The work function, density of states near the Fermi level and maximum atomic spin moment in this table were calculated for 7 films that contain silicon with PBEsol. The calculations were run in VASP 6.6.1.

```
crystal	crystal structure	film	work function (eV)	DOS within 0.2 eV of the Fermi level (states/eV per atom)	max. spin moment of an atom (μB)
CoNiSiGe(110)	Pmm2	6.7 Å	4.800	0.69	0.166
Ti4AlSi3(001)	–	10 Å, Al at the surface	4.253	0.78	0.513
CoNiPt2Si2(11-20)	R3m	7.7 Å	5.047	0.63	0.893
ThFe2Si2(100)	I4/mmm	4.0 Å	4.238	0.73	0.985
Co2Si(100)	Pnma	9.6 Å	4.467	1.07	1.379
LaMn2Si2(101)	I4/mmm	7.4 Å	4.422	0.85	2.656
CrCoSi2(001)	P2_1	9.0 Å	4.017	0.63	2.685
```

The maximum atomic spin moment does not follow the density of states near the Fermi level in any clear way here.